**Work function, density of states near the Fermi level and mean nearest-neighbour distance of films with (0001) faces that contain iridium from calculation**

The table lists 10 films with (0001) faces that contain iridium with their work function, density of states near the Fermi level and mean nearest-neighbour distance, calculated with PBEsol in GPAW.

| crystal | crystal structure | film | work function (eV) | DOS within 0.2 eV of the Fermi level (states/eV per atom) | mean nearest-neighbour distance (Å) |
|---|---|---|---|---|---|
| Mn3Ir(0001) | – | 8 Å, Mn at the surface | 5.125 | 1.196 | 2.363 |
| Al2Cu2Ir(0001) | – | 10 Å, Ir at the surface | 4.818 | 0.585 | 2.421 |
| Co2Ir(0001) | – | 12 Å, Ir at the surface | 5.484 | 1.039 | 2.439 |
| CoIr(0001) | – | 8 Å, Ir at the surface | 5.512 | 1.125 | 2.441 |
| Mg3Mn3Ir2(0001) | – | 8 Å, Mg at the surface | 4.230 | 1.015 | 2.443 |
| Mn3Al3Ir2(0001) | – | 8 Å, Al at the surface | 4.720 | 0.938 | 2.462 |
| Cu2Ir(0001) | – | 13 Å, Ir at the surface | 5.831 | 0.761 | 2.546 |
| IrRu(0001) | – | 8 Å, Ir at the surface | 5.576 | 0.899 | 2.615 |
| Ir3W(0001) | P6_3/mmc | 8.8 Å | 5.437 | 0.732 | 2.630 |
| RhIr(0001) | – | 9 Å, Ir at the surface | 5.671 | 1.548 | 2.653 |

Sorting the crystals by density of states near the Fermi level gives no clear pattern in their work function.